Here we collect calculated energy above the bulk and mean nearest-neighbour distance for 11 sheets that contain tellurium. The calculations used rev-vdW-DF2 and were run in Quantum ESPRESSO 7.5.

```
crystal             form  energy above the bulk (J/m²)  mean nearest-neighbour distance (Å)
GeBi2Te2S2  single layer                          0.33                                 2.87
InGeBiTe4   single layer                          0.35                                 2.96
TiTe2           5 layers                          0.45                                 2.77
Ti2PTe2         2 layers                          0.39                                 2.60
HfTiTe2Se2      2 layers                          0.36                                 2.66
Ge4Te2SeS   single layer                          0.51                                 2.61
Sc4Te5Se        2 layers                          0.35                                 2.80
Pd2TeSe3    single layer                          0.48                                 2.48
B2TeC           2 layers                          0.63                                 1.80
InSnBiTe4       2 layers                          0.35                                 3.05
Sb2Te2Se        3 layers                          0.44                                 2.98
```

The energy above the bulk ranges from 0.33 J/m² for GeBi2Te2S2 to 0.63 J/m² for B2TeC. The mean nearest-neighbour distance and the energy above the bulk tend to move in opposite directions here: a larger mean nearest-neighbour distance usually comes with a lower energy above the bulk. Sb2Te2Se and Sc4Te5Se go against this trend. Sb2Te2Se has the larger mean nearest-neighbour distance of the two (2.98 Å against 2.80 Å), yet its energy above the bulk (0.44 J/m²) is higher than that of Sc4Te5Se (0.35 J/m²). TiTe2 and Ti2PTe2 do not follow the tendency either. Although the mean nearest-neighbour distance of TiTe2 is larger (2.77 Å versus 2.60 Å), TiTe2 has an energy above the bulk that is higher than that of Ti2PTe2, 0.45 J/m² versus 0.39 J/m². The mean energy above the bulk is 0.34 J/m² for the 3 crystals that contain bismuth and 0.45 J/m² for all others.